Survey of formation energy, volume per atom and density across crystals that contain aluminium

For 9 crystals that contain aluminium, the formation energy, volume per atom and density were calculated with PBE using VASP, and the results are collected in the table below. Unlike the other columns, the mean atomic mass is taken from the formula rather than from the calculations.

```
crystal            mean atomic mass (u)  formation energy (eV/atom)  volume per atom (Å³)  density (g/cm³)
AlAgPtRu2 (I4mm)                    106                       -0.03                 14.90             11.9
Al2Mo (I4_1/amd)                     50                       -0.15                 15.24              5.4
AlGa5Sb6 (Cm)                        92                       -0.16                 30.07              5.1
AlAuPt10P2 (Pmmm)                   160                       -0.39                 15.64             17.0
Al3GaSe6 (R3)                        62                       -0.68                 21.36              4.9
Al4Ni3Rh (Im-3m)                     48                       -0.74                 12.57              6.4
Al4GaIn2N7 (Imm2)                    36                       -0.77                 12.18              4.9
Mg2AlIn3S8 (R-3m)                    48                       -0.89                 22.04              3.6
SrAl2SnO6 (P-3m1)                    36                       -2.35                 12.45              4.8
```

The formation energy and the density broadly rise together: entries whose formation energy is higher mostly have a density that is higher too. Al2Mo and AlAuPt10P2 illustrate an exception: the formation energy of Al2Mo (-0.15 eV/atom) is higher than that of AlAuPt10P2 (-0.39 eV/atom), but the density of Al2Mo (5.4 g/cm³) is lower than that of AlAuPt10P2 (17.0 g/cm³).